## Crystals that contain nickel: degree of spin polarisation near the Fermi level and density of states near the Fermi level

This table brings together 10 crystals that contain nickel and reports their degree of spin polarisation near the Fermi level and density of states near the Fermi level, which we compute with TPSS in Quantum ESPRESSO 7.5. All calculations start from structures that PBEsol had already relaxed.

```json
[
  {"crystal": "Ni2Pd", "structure": "P-3m1", "degree of spin polarisation (%)": 77, "DOS within 0.2 eV of the Fermi level (states/eV per atom)": 1.5},
  {"crystal": "Ni2Pt", "structure": "P-3m1", "degree of spin polarisation (%)": 75, "DOS within 0.2 eV of the Fermi level (states/eV per atom)": 1.5},
  {"crystal": "YNi5", "structure": "P6/mmm", "degree of spin polarisation (%)": 32, "DOS within 0.2 eV of the Fermi level (states/eV per atom)": 0.9},
  {"crystal": "NiO", "structure": "zinc blende", "degree of spin polarisation (%)": 81, "DOS within 0.2 eV of the Fermi level (states/eV per atom)": 0.8},
  {"crystal": "Fe5Ni2Pt3", "structure": "P4/mmm", "degree of spin polarisation (%)": 51, "DOS within 0.2 eV of the Fermi level (states/eV per atom)": 0.6},
  {"crystal": "FeNiB", "structure": "Ima2", "degree of spin polarisation (%)": 43, "DOS within 0.2 eV of the Fermi level (states/eV per atom)": 0.6},
  {"crystal": "FeNi", "structure": "P4/mmm", "degree of spin polarisation (%)": 49, "DOS within 0.2 eV of the Fermi level (states/eV per atom)": 0.6},
  {"crystal": "FeCoNiPt", "structure": "Pmmm", "degree of spin polarisation (%)": 41, "DOS within 0.2 eV of the Fermi level (states/eV per atom)": 0.6},
  {"crystal": "Fe3NiB2", "structure": "Fmm2", "degree of spin polarisation (%)": 18, "DOS within 0.2 eV of the Fermi level (states/eV per atom)": 0.5},
  {"crystal": "FeNiB2", "structure": "Amm2", "degree of spin polarisation (%)": 19, "DOS within 0.2 eV of the Fermi level (states/eV per atom)": 0.3}
]
```

The 6 crystals that contain iron have a mean density of states near the Fermi level of 0.5 states/eV per atom, the others one of 1.2 states/eV per atom. The table shows a tendency for the degree of spin polarisation near the Fermi level to increase along with the density of states near the Fermi level. YNi5 and Fe5Ni2Pt3 run against this trend: YNi5 has the higher density of states near the Fermi level (0.9 states/eV per atom against 0.6 states/eV per atom), yet its degree of spin polarisation near the Fermi level is lower, 32 % against 51 %.